## Films that contain nitrogen: minimum direct gap and ionisation energy

For 7 films that contain nitrogen, the table gives minimum direct gap and ionisation energy. Everything in it was computed with rSCAN in GPAW. The structures themselves come from an earlier relaxation with r2SCAN, not with the method used here.

```
crystal       crystal structure                    film  minimum direct gap (eV)  ionisation energy (eV)
Al2PN(11-20)               P3m1                   8.6 Å                     1.53                    5.28
ScAlN2(001)                   –  8 Å, Sc at the surface                     0.77                    2.53
InAlN2(001)                   –  8 Å, In at the surface                     1.82                    1.89
In2AsN(100)              Pmn2_1                   7.8 Å                     1.01                    5.38
Al3As2N(110)                  –  12 Å, N at the surface                     0.22                    4.78
AlN(001)              rock salt                  10.1 Å                     3.83                    5.00
GaAlN2(001)                   –  8 Å, Ga at the surface                     3.21                    4.43
```

As far as this table goes, the ionisation energy doesn't follow the minimum direct gap in any consistent way. In2AsN(100) has the highest ionisation energy in the table (5.38 eV), and InAlN2(001) has the lowest ionisation energy (1.89 eV).